Elastic constant C44, bulk modulus and minimum optical phonon frequency across crystals of space group P4/mmm

We collect here the elastic constant C44, bulk modulus and minimum optical phonon frequency of 14 crystals of space group P4/mmm. PET-MAD-S 1.6 calculations in UPET provide every value.

```json
[
  {"crystal": "Ba2VInO6", "C44 (GPa)": 85.0, "bulk modulus (GPa)": 143.2, "min. optical phonon at Γ (cm⁻¹)": -455.24},
  {"crystal": "Sr2VAlO6", "C44 (GPa)": 141.5, "bulk modulus (GPa)": 179.9, "min. optical phonon at Γ (cm⁻¹)": -275.59},
  {"crystal": "Cs2AuPCl6", "C44 (GPa)": 11.0, "bulk modulus (GPa)": 28.1, "min. optical phonon at Γ (cm⁻¹)": -203.04},
  {"crystal": "WTeS6", "C44 (GPa)": 3.5, "bulk modulus (GPa)": 53.4, "min. optical phonon at Γ (cm⁻¹)": -149.41},
  {"crystal": "AlSnS2F", "C44 (GPa)": 53.2, "bulk modulus (GPa)": 96.7, "min. optical phonon at Γ (cm⁻¹)": -125.93},
  {"crystal": "CsGeI2Br", "C44 (GPa)": 9.9, "bulk modulus (GPa)": 20.7, "min. optical phonon at Γ (cm⁻¹)": -119.64},
  {"crystal": "Ca2SnPCl3", "C44 (GPa)": 11.5, "bulk modulus (GPa)": 42.7, "min. optical phonon at Γ (cm⁻¹)": -83.10},
  {"crystal": "Ta3NbC4", "C44 (GPa)": 84.5, "bulk modulus (GPa)": 246.1, "min. optical phonon at Γ (cm⁻¹)": 10.78},
  {"crystal": "Cs2YAgCl6", "C44 (GPa)": 7.2, "bulk modulus (GPa)": 22.1, "min. optical phonon at Γ (cm⁻¹)": 28.59},
  {"crystal": "TaAl6Cu", "C44 (GPa)": 35.9, "bulk modulus (GPa)": 115.6, "min. optical phonon at Γ (cm⁻¹)": 57.70},
  {"crystal": "CuIr2W", "C44 (GPa)": 169.5, "bulk modulus (GPa)": 242.2, "min. optical phonon at Γ (cm⁻¹)": 100.76},
  {"crystal": "In2CN", "C44 (GPa)": 101.6, "bulk modulus (GPa)": 158.4, "min. optical phonon at Γ (cm⁻¹)": 123.30},
  {"crystal": "TiNbRu2", "C44 (GPa)": 73.3, "bulk modulus (GPa)": 168.8, "min. optical phonon at Γ (cm⁻¹)": 124.77},
  {"crystal": "TiAl6W", "C44 (GPa)": 100.9, "bulk modulus (GPa)": 121.7, "min. optical phonon at Γ (cm⁻¹)": 131.79}
]
```

Ta3NbC4 has the highest bulk modulus in the table, 246.1 GPa, and CsGeI2Br the lowest, 20.7 GPa. Crystals with a higher elastic constant C44 tend to have a higher bulk modulus as well. One exception involves In2CN and Ta3NbC4. Although In2CN has the higher elastic constant C44, with 101.6 GPa against 84.5 GPa, its bulk modulus of 158.4 GPa is lower than that of Ta3NbC4, 246.1 GPa. We also find the reverse behaviour for TiAl6W and TiNbRu2: the elastic constant C44 of TiAl6W (100.9 GPa) is higher than that of TiNbRu2 (73.3 GPa), but the bulk modulus of TiAl6W (121.7 GPa) is lower than that of TiNbRu2 (168.8 GPa). Averaged over the 3 crystals that contain caesium, the bulk modulus comes to 23.6 GPa, compared with 142.6 GPa for the rest.

In the phonon table, a negative frequency stands for an imaginary mode, and such a mode shows that the structure is not stable in this form.